The table below gives calculated density and Debye temperature for 6 crystals of space group C2/m, obtained with SevenNet-0 as implemented in SevenNet.

```
crystal    density (g/cm³)  elastic Debye temperature (K)
LuFeAg2O4            7.384                          288.6
Ge4Te2SeS            5.598                          289.8
LaScCu2O4            4.979                          312.8
ThZr2O6              6.250                          385.7
GdGa3O6              5.931                          423.2
GeO2                 5.635                          572.1
```

There is no discernible trend connecting Debye temperature with density in this set. Of the crystals listed, LaScCu2O4 has the lowest density (4.979 g/cm³) and LuFeAg2O4 the highest (7.384 g/cm³). LuFeAg2O4 and Ge4Te2SeS have nearly the same Debye temperature (288.6 K and 289.8 K) but clearly different values of density (7.384 g/cm³ and 5.598 g/cm³).